# Table of Poisson's ratio, transverse speed of sound and shear modulus for crystals that contain oxygen

Using UPET 0.3.1 and PET-MAD-S 1.6+D3(BJ), the Poisson's ratio, transverse speed of sound and shear modulus were calculated for 7 crystals that contain oxygen, as listed in the table below.

| crystal | structure | Poisson's ratio | transverse speed of sound (km/s) | shear modulus (GPa) |
|---|---|---|---|---|
| AlInAg2W4O16 | P2 | 0.3456 | 2.21 | 38.1 |
| La2CdNiO6 | R3 | 0.3692 | 2.39 | 40.5 |
| Ti2SnPbO6 | I4mm | 0.2479 | 2.49 | 41.2 |
| CaNb2O6 | C2/m | 0.2907 | 3.33 | 48.5 |
| CaAlPO | P6_3mc | 0.2530 | 4.28 | 50.3 |
| SrV2O6 | Fm-3m | 0.2355 | 5.41 | 134.2 |
| ZrSi3O8 | P2/m | 0.2331 | 6.11 | 176.0 |

Of all the crystals listed, ZrSi3O8 comes out with the highest shear modulus (176.0 GPa), while AlInAg2W4O16 has the lowest (38.1 GPa). Sorted by shear modulus, the crystals stand in exactly the same order as sorted by transverse speed of sound, without a single exception.